**Results for crystals that contain germanium: band gaps**

Calculations with LDA in CP2K have given us the band gaps of 10 crystals that contain germanium, which are set out in the table below. Before these calculations, the crystal structures had been relaxed with r2SCAN+D3(BJ). We list the mean atomic mass only for reference, since it follows from the chemical formula and not from the calculations.

```
crystal    structure  mean atomic mass (u)  band gap (eV)
MgGeO3          P4mm                    29            1.3
Ga2Ge4O11        P-1                    36            1.8
Ge2H2O3          R-3                    28            4.3
GeP             C2/m                    52            0.4
In2Ge4O11        P-1                    41            0.9
MgGeO3           R-3                    29            4.0
Al2Ge4O11        P-1                    31            2.2
MgGeO3          Pnma                    29            3.1
ZnGe2H6       P2_1/c                    24            2.4
GeBiTe3        P-31m                   133            0.2
```

The band gap ranges from 0.2 eV for GeBiTe3 up to 4.3 eV for Ge2H2O3. As the mean atomic mass becomes higher, the band gap generally becomes smaller, though a few crystals may depart from this pattern.

The comparison between MgGeO3 (R-3) and ZnGe2H6 runs the other way. Although the mean atomic mass of MgGeO3 (R-3) is higher, at 29 u against 24 u, its band gap is larger, at 4.0 eV against 2.4 eV. The values Al2Ge4O11 2.2 eV, Ga2Ge4O11 1.8 eV, In2Ge4O11 0.9 eV show the band gap falling with every step down the group of the one element that changes. Taking the mean band gap separately, we obtain 2.5 eV for the 7 crystals that contain oxygen and 1.0 eV for all others.